The table contains 16 crystals that contain silver. For each crystal it shows the volume per atom and density, calculated with AM05 in SIESTA.

| crystal | volume per atom (Å³) | density (g/cm³) |
|---|---|---|
| InAg9BiSb (P3m1) | 18.964 | 10.3 |
| Al2Cu2Ag (R3m) | 14.037 | 6.8 |
| MgAg3 (Cu3Au type) | 17.271 | 8.4 |
| ZrAg (P4/nmm) | 19.354 | 8.5 |
| In2Ag2Sb (Cm) | 21.922 | 8.6 |
| Al3Ag (P-3m1) | 16.032 | 4.9 |
| NaAgS (Cmcm) | 21.021 | 4.3 |
| Al5AgS8 (F-43m) | 18.590 | 3.2 |
| Al4Ni3Ag (P4/mmm) | 12.770 | 6.4 |
| CuAgPdSn (Pmn2_1) | 15.992 | 10.3 |
| AgRu (P4/mmm) | 14.960 | 11.6 |
| In2CuAgS4 (I-4) | 22.828 | 4.8 |
| AgRhRu2 (P3m1) | 14.204 | 12.1 |
| InAg9Sn2 (P-6m2) | 18.602 | 9.8 |
| CuAgAu2Sn2 (Immm) | 18.925 | 11.7 |
| Zr3Ag (Cu3Au type) | 20.628 | 7.7 |

The density is highest for AgRhRu2, at 12.1 g/cm³, and lowest for Al5AgS8, at 3.2 g/cm³. In this table, the density and the volume per atom show no clear relation. Mean atomic mass in u, divided by volume per atom in Å³, and multiplied by 1.6605, gives the density in g/cm³. This is all that density depends on. The 3 crystals that contain sulfur have a mean density of 4.1 g/cm³. The mean for the other crystals is 9.0 g/cm³.